# Table of volume per atom, band gap, static permittivity and maximum zone-centre phonon frequency without LO shift: crystals that contain magnesium

Below are volume per atom, band gap, static permittivity and maximum zone-centre phonon frequency without LO shift of 7 crystals that contain magnesium, all computed with PBE+D3(BJ) in VASP.

```
crystal             volume per atom (Å³)  band gap (eV)  static relative permittivity  max. phonon at Γ, no LO shift (cm⁻¹)
MgF2 (CdI2 type)                   11.99           6.80                          4.15                                 403.1
MgCl2 (P-4m2)                      26.16           5.00                          4.86                                 365.1
MgCl2 (R-3m)                       22.05           5.59                          5.40                                 348.0
MgCl2 (CdI2 type)                  22.07           5.57                          5.41                                 348.9
MgSe (zinc blende)                 25.82           2.72                          6.98                                 278.6
MgCl2 (Cmcm)                       25.46           3.59                          7.02                                 364.7
MgCl2 (Pmma)                       22.68           4.36                         13.22                                 450.8
```

By and large, the crystals with the larger band gap are those with the smaller volume per atom. Against this tendency, the band gap of MgCl2 (P-4m2) exceeds that of MgCl2 (Cmcm) (5.00 eV against 3.59 eV), while its volume per atom is larger: 26.16 Å³ against 25.46 Å³. Band gap ranges from 2.72 eV for MgSe to 6.80 eV for MgF2.